## Mean nearest-neighbour distance, band gap and ionisation energy for a set of films that contain tellurium

The table below lists the mean nearest-neighbour distance, band gap and ionisation energy of 9 films that contain tellurium, calculated with PBEsol in GPAW.

| crystal | crystal structure | film | mean nearest-neighbour distance (Å) | band gap (eV) | ionisation energy (eV) |
|---|---|---|---|---|---|
| SrTe(110) | rock salt | 9.4 Å | 3.21 | 1.7 | 4.26 |
| ZnBe3Cd2Te3Se3(10-10) | P31m | 6.1 Å | 2.31 | 2.0 | 5.66 |
| PbTe(001) | rock salt | 9.7 Å | 3.12 | 0.7 | 4.52 |
| In2TeC(11-20) | R3m | 7.9 Å | 2.32 | 0.7 | 4.88 |
| AlAuTe2(11-20) | R3m | 8.9 Å | 2.60 | 1.3 | 5.31 |
| Sc2GeTe4(100) | I-4m2 | 5.9 Å | 2.76 | 0.7 | 4.94 |
| ZnTe(10-10) | – | 7 Å, Te at the surface | 2.56 | 1.8 | 5.20 |
| BaTe(110) | rock salt | 4.9 Å | 3.29 | 2.3 | 4.44 |
| GaCuTeSe(010) | Cc | 4.1 Å | 2.40 | 1.5 | 5.34 |

No clear connection between the mean nearest-neighbour distance and the band gap can be seen among these crystals. ZnBe3Cd2Te3Se3(10-10) and In2TeC(11-20) have nearly the same mean nearest-neighbour distance, 2.31 Å and 2.32 Å, but clearly different band gaps, 2.0 eV and 0.7 eV.